Below you'll find 11 point defects in crystals that contain cadmium with their change in volume per atom and distance to the site's neighbours. These are calculated values. The method was PBE+D3(BJ), run in GPAW.

```json
[
  {"crystal": "SrCd", "crystal structure": "CsCl type", "defect": "25% In", "change in volume (%)": 0.25, "mean distance to neighbours (Å)": 3.462},
  {"crystal": "Cd6SnSb", "crystal structure": "P4/mmm", "defect": "16.7% Pb", "change in volume (%)": 4.32, "mean distance to neighbours (Å)": 3.252},
  {"crystal": "BaCdSbF", "crystal structure": "P4/nmm", "defect": "25% Te", "change in volume (%)": 0.96, "mean distance to neighbours (Å)": 2.999},
  {"crystal": "Mg2Cd4Se3S3", "crystal structure": "P-3m1", "defect": "25% Ag", "change in volume (%)": -1.60, "mean distance to neighbours (Å)": 2.711},
  {"crystal": "CdHgBr4", "crystal structure": "P-4m2", "defect": "Te-doped, +0.75% biaxial strain in the (001) plane, cell of 24 atoms", "change in volume (%)": 0.28, "mean distance to neighbours (Å)": 2.708},
  {"crystal": "Cd2PCl", "crystal structure": "P3m1", "defect": "8.33% Bi", "change in volume (%)": 2.79, "mean distance to neighbours (Å)": 2.656},
  {"crystal": "CdPbTe2", "crystal structure": "R3m", "defect": "Zn-doped, cell of 28 atoms", "change in volume (%)": -1.37, "mean distance to neighbours (Å)": 2.649},
  {"crystal": "Cd8Te3Se4S", "crystal structure": "P3m1", "defect": "12.5% Au", "change in volume (%)": -1.67, "mean distance to neighbours (Å)": 2.632},
  {"crystal": "ZnCdHg2Te4", "crystal structure": "Pmm2", "defect": "25% As", "change in volume (%)": -6.50, "mean distance to neighbours (Å)": 2.514},
  {"crystal": "CdHgI4", "crystal structure": "P-4m2", "defect": "S-doped, cell of 24 atoms", "change in volume (%)": -3.52, "mean distance to neighbours (Å)": 2.466},
  {"crystal": "CdSn5O6", "crystal structure": "Pm", "defect": "16.7% N", "change in volume (%)": -1.53, "mean distance to neighbours (Å)": 2.198}
]
```

Crystals with a larger distance to the site's neighbours mostly have a larger change in volume per atom as well. It is a tendency, not a strict rule. Against this, SrCd with 25% In has a larger distance to the site's neighbours than Cd2PCl with 8.33% Bi (3.462 Å against 2.656 Å). Its change in volume per atom, 0.25 %, is smaller than that of Cd2PCl with 8.33% Bi, 2.79 %. Mg2Cd4Se3S3 with 25% Ag and Zn-doped CdPbTe2 also go against the tendency. With 2.711 Å against 2.649 Å, Mg2Cd4Se3S3 with 25% Ag has the larger distance to the site's neighbours. Its change in volume per atom of −1.60 % is still smaller than the −1.37 % of Zn-doped CdPbTe2.